### Calculated band gaps for crystals of four elements

We ran TASK calculations in VASP 6.6.1 on 11 crystals of four elements, and the table shows the resulting band gaps. The crystal structures used here had been relaxed beforehand with r2SCAN+D3(BJ). The mean atomic mass is not a result of the calculations but follows directly from the chemical formula.

| crystal | structure | band gap (eV) | mean atomic mass (u) |
|---|---|---|---|
| NbW2MoS8 | Pmm2 | 0.0 | 67.75 |
| TaWSe2S2 | Pm | 0.0 | 97.81 |
| NbWSe2S2 | Pm | 0.0 | 83.13 |
| ZrHfTaS6 | Cm | 0.0 | 71.45 |
| ReWSe2S2 | Pm | 0.0 | 98.69 |
| AgCNO | Pm | 0.7 | 37.47 |
| Na2La2SbCl5 | I4/mmm | 0.9 | 62.28 |
| Zn2SiGeSe6 | R3 | 1.1 | 70.53 |
| WMo3Se4S4 | Cm | 1.2 | 76.32 |
| CuH4Cl2O2 | Pmna | 1.3 | 18.94 |
| AgCNO | P2_1/m | 4.2 | 37.47 |

Sorting the table by mean atomic mass shows the band gap mostly falling, so crystals with a higher mean atomic mass usually have a smaller band gap. WMo3Se4S4 and NbW2MoS8 break the pattern: WMo3Se4S4 has the higher mean atomic mass of the two (76.32 u versus 67.75 u), and still its band gap (1.2 eV) is larger than that of NbW2MoS8 (0.0 eV). The same happens with Zn2SiGeSe6 and AgCNO (Pm): although the mean atomic mass of Zn2SiGeSe6 is higher (70.53 u compared with 37.47 u), the band gap of Zn2SiGeSe6 is larger, at 1.1 eV against 0.7 eV for AgCNO (Pm). Averaged over the 3 crystals that contain oxygen, the band gap is 2.1 eV, compared with 0.4 eV for the rest.